**Comparison of crystals of three elements by band gap and mean nearest-neighbour distance**

Calculated values of band gap and mean nearest-neighbour distance for 12 crystals of three elements are collected in the table. All calculations used r2SCAN+D3(BJ) and were run in the unnamed plane-wave code.

| crystal | structure | band gap (eV) | mean nearest-neighbour distance (Å) |
|---|---|---|---|
| ScGa3O6 | R32 | 3.95 | 1.95 |
| H9C14I | Pnma | 2.74 | 1.18 |
| ScInO3 | R-3c | 2.57 | 2.05 |
| GaTeCl | Pnnm | 2.57 | 2.33 |
| Li5NCl2 | R-3m | 2.52 | 2.16 |
| H2C7O6 | P-1 | 2.09 | 1.27 |
| Cu2WS4 | P-42m | 1.47 | 2.25 |
| ZrSeS | P1 | 0.86 | 2.60 |
| Si4Se7S | P3m1 | 0.75 | 2.41 |
| Sc4S3O3 | P2/m | 0.39 | 2.24 |
| PdSeS | P3m1 | 0.00 | 2.45 |
| Sn6BiAs3 | R-3m | 0.00 | 2.92 |

Ordered by mean nearest-neighbour distance, the crystals fall roughly into the reverse order of band gap. Compared with H2C7O6, GaTeCl has a larger mean nearest-neighbour distance (2.33 Å against 1.27 Å) but a larger band gap (2.57 eV against 2.09 eV), contrary to the trend. ZrSeS and Sc4S3O3 also break the trend: the mean nearest-neighbour distance of ZrSeS is larger, at 2.60 Å compared with 2.24 Å, yet its band gap is larger, at 0.86 eV compared with 0.39 eV.